The table lists the longitudinal speed of sound, Debye temperature, Poisson's ratio and density of 16 elemental crystals, calculated with r2SCAN in VASP 6.6.1.

| crystal | longitudinal speed of sound (km/s) | elastic Debye temperature (K) | Poisson's ratio | density (g/cm³) |
|---|---|---|---|---|
| Pb (fcc) | 2.33 | 109.19 | 0.381 | 11.0 |
| La (fcc) | 2.41 | 128.44 | 0.301 | 6.3 |
| Te (R-3) | 2.12 | 131.84 | 0.167 | 5.8 |
| Pm (fcc) | 2.91 | 164.40 | 0.278 | 7.0 |
| Y (fcc) | 3.70 | 204.63 | 0.299 | 4.5 |
| Ag (fcc) | 3.75 | 222.33 | 0.368 | 10.4 |
| Zr (hcp) | 4.83 | 294.38 | 0.311 | 6.4 |
| Mg (fcc) | 5.83 | 350.90 | 0.324 | 1.8 |
| W (bcc) | 5.30 | 380.42 | 0.292 | 19.4 |
| Re (hcp) | 5.50 | 397.11 | 0.303 | 21.0 |
| Tc (fcc) | 6.69 | 484.21 | 0.308 | 11.4 |
| Co (bcc) | 6.22 | 510.69 | 0.283 | 8.9 |
| Ru (hcp) | 7.09 | 573.56 | 0.241 | 12.4 |
| Si (Ia-3) | 8.79 | 685.99 | 0.174 | 2.5 |
| C (R-3) | 17.15 | 2159.30 | 0.041 | 3.5 |
| C (P4_32_12) | 17.53 | 2185.32 | 0.062 | 3.5 |

The Debye temperature ranges from 109.19 K for Pb to 2185.32 K for C (P4_32_12). The longitudinal speed of sound and the Debye temperature mostly rise together across the table. The tendency fails for Pb and Te. Although Pb has the higher longitudinal speed of sound, 2.33 km/s against 2.12 km/s, its Debye temperature of 109.19 K is lower than the 131.84 K of Te.